Band gap and effective electron mass of crystals of space group P-3m1

Below are 10 crystals of space group P-3m1 with their band gap and effective electron mass. We computed them with r2SCAN+rVV10, using VASP 6.6.1.

| crystal | band gap (eV) | electron mass (mₑ) |
|---|---|---|
| Cs2Al2Sb2O7 | 3.9 | 0.69 |
| Rb2Al2Sb2O7 | 3.8 | 0.68 |
| K2Al2Sb2O7 | 3.7 | 0.65 |
| LaAl2BiO6 | 2.5 | 0.48 |
| CdH2O2 | 2.2 | 0.33 |
| Cs2PtC2 | 1.3 | 0.32 |
| MnH2O2 | 1.2 | 0.40 |
| Rb2PtC2 | 1.2 | 0.29 |
| PtSnS4 | 1.1 | 0.45 |
| In2Ge2S5 | 0.5 | 0.31 |

Across the table, the effective electron mass ranges from 0.29 mₑ for Rb2PtC2 to 0.69 mₑ for Cs2Al2Sb2O7. The band gap and the effective electron mass mostly go together: a larger band gap usually means a larger effective electron mass.

The trend fails for Cs2PtC2 and PtSnS4. Cs2PtC2 has the larger band gap of the two, 1.3 eV against 1.1 eV. Still, its effective electron mass is smaller, at 0.32 mₑ against 0.45 mₑ. The series K2Al2Sb2O7 0.65 mₑ, Rb2Al2Sb2O7 0.68 mₑ, Cs2Al2Sb2O7 0.69 mₑ shows the effective electron mass increasing steadily down the group. Some of these crystals exist only on paper. The calculations do not show whether they can all be made.